## Minimum direct gaps in crystals of two elements

I calculated the minimum direct gaps of 9 crystals of two elements with LDA, using FLEUR, and the table lists the results. The structures used here had been relaxed beforehand with r2SCAN+D3(BJ), not with the method of the calculations themselves. Unlike the other columns, the mean atomic mass comes from the formula and not from any calculation.

```
crystal            minimum direct gap (eV)  mean atomic mass (u)
PbF4 (I4/mmm)                        2.074                    57
BeCl2 (CdI2 type)                    6.061                    27
SiSe2 (CdI2 type)                    1.049                    62
SiO2 (CdI2 type)                     6.640                    20
ZrSe2 (P4_2/nmc)                     0.432                    83
Tl2O (R-3m)                          0.547                   142
SnO (Cmce)                           1.694                    67
SiS2 (CdI2 type)                     1.829                    31
InTe (P6_3/mmc)                      0.213                   121
```

The largest minimum direct gap in the table belongs to SiO2 (6.640 eV), the smallest to InTe (0.213 eV). On the whole, the minimum direct gap is smaller where the mean atomic mass is higher. Compare PbF4 and SiS2. Although the mean atomic mass of PbF4 (57 u) is higher than that of SiS2 (31 u), the minimum direct gap of PbF4 (2.074 eV) is larger than that of SiS2 (1.829 eV). In the series SiO2 6.640 eV, SiS2 1.829 eV, SiSe2 1.049 eV a single element is replaced by the next one down its group each time, and each replacement lowers the minimum direct gap.